Comparing minimum direct gap, elastic constant C13 and elastic constant C11 across crystals of two elements

The table lists 11 crystals of two elements together with their minimum direct gap, elastic constant C13 and elastic constant C11. All values were calculated with PBEsol in Quantum ESPRESSO.

| crystal | structure | minimum direct gap (eV) | C13 (GPa) | C11 (GPa) |
|---|---|---|---|---|
| Li3N | P6_3/mmc | 2.15 | 16.92 | 132 |
| SiO2 | I-42d | 5.80 | 14.09 | 84 |
| Ga4C3 | R-3m | 1.21 | 56.89 | 325 |
| SiSe2 | P3_221 | 1.60 | 9.28 | 38 |
| AlO | I4/mmm | 3.21 | 62.76 | 177 |
| CdAs2 | I4_122 | 0.82 | 36.88 | 51 |
| MgSe | P4_2/mnm | 2.50 | 39.52 | 40 |
| CdF2 | rutile | 2.70 | 76.58 | 87 |
| ZnSe | P4_2/mnm | 1.36 | 44.59 | 67 |
| SiSe2 | P4_12_12 | 2.02 | 15.43 | 56 |
| RbN3 | P4/mmm | 3.71 | 11.21 | 34 |

The highest elastic constant C11 in this set belongs to Ga4C3, and the lowest elastic constant C11 belongs to RbN3. Their values are 325 GPa and 34 GPa. For most crystals here, the elastic constant C13 and the elastic constant C11 change in the same direction. A higher elastic constant C13 usually comes with a higher elastic constant C11. Not every pair fits. Compare MgSe (elastic constant C13 39.52 GPa, elastic constant C11 40 GPa) with SiO2 (elastic constant C13 14.09 GPa, elastic constant C11 84 GPa). The elastic constant C13 is higher for MgSe, and yet the elastic constant C11 is lower.